**Mean nearest-neighbour distance and density for crystals that contain aluminium**

Calculations with PET-OMat-S in UPET provided the mean nearest-neighbour distance and density for the 7 crystals that contain aluminium in the following table. The mean atomic mass is not a result of the calculations but follows directly from the formula. Some of these crystals exist only on paper, and calculations like these cannot tell which of them can be made.

| crystal | mean nearest-neighbour distance (Å) | mean atomic mass (u) | density (g/cm³) |
|---|---|---|---|
| ErAl3 (Cu3Au type) | 2.9954 | 62.05 | 5.42 |
| MnAl9CdMo (P-6m2) | 2.6387 | 42.18 | 4.18 |
| Al6Co2RhRu3 (Cmmm) | 2.5428 | 57.16 | 7.33 |
| Sc5Al2N7 (R-3m) | 2.1900 | 26.91 | 4.20 |
| Al2PN (Cm) | 2.0294 | 24.74 | 2.73 |
| GaAlN2 (P-6m2) | 1.9211 | 31.18 | 4.82 |
| ScAl2BN4 (P-42m) | 1.7820 | 20.72 | 3.35 |

In general, a larger mean nearest-neighbour distance goes with a higher mean atomic mass in this table, though not in every case. One case against the tendency: MnAl9CdMo, with a larger mean nearest-neighbour distance than Al6Co2RhRu3 (2.6387 Å against 2.5428 Å), has a mean atomic mass of 42.18 u, which is lower than the 57.16 u of Al6Co2RhRu3.